## The change in volume per atom and gap between filled and empty levels of sulfur-doped crystals

The table lists the change in volume per atom and gap between filled and empty levels of 13 sulfur-doped crystals. The values were calculated with rVV10 in the unnamed plane-wave code.

```
crystal     crystal structure                     defect  change in volume (%)  gap between filled and empty levels (eV)
MoCl3                    C2/m  S-doped, cell of 32 atoms                −0.197                                      0.46
Sb2Te2Se                 R-3m  S-doped, cell of 65 atoms                −0.269                                      0.10
As2Te3                   C2/m  S-doped, cell of 30 atoms                −0.538                                      0.00
HfSe2               CdI2 type  S-doped, cell of 27 atoms                −0.604                                      0.45
WMo2Te4Se2               P3m1  S-doped, cell of 63 atoms                −0.608                                      0.61
SbAs3Te6               P2_1/m  S-doped, cell of 40 atoms                −0.675                                      0.00
GeBi4Te7                P-3m1  S-doped, cell of 36 atoms                −1.049                                      0.39
ScGe2SbTe5               P3m1  S-doped, cell of 36 atoms                −1.102                                      0.32
Bi2Te3                   R-3m  S-doped, cell of 35 atoms                −1.102                                      0.30
WMo3Te4Se4               P3m1  S-doped, cell of 36 atoms                −1.188                                      0.41
GeBi2Te4                 R-3m  S-doped, cell of 28 atoms                −1.466                                      0.57
InSiTe3                 P-31m  S-doped, cell of 30 atoms                −1.480                                      0.07
WMoTe4                  P-6m2  S-doped, cell of 24 atoms                −1.644                                      0.66
```

The mean gap between filled and empty levels is 0.56 eV for the 3 crystals that contain tungsten. It is 0.27 eV for the rest. These crystals show no clear trend in the change in volume per atom with the gap between filled and empty levels.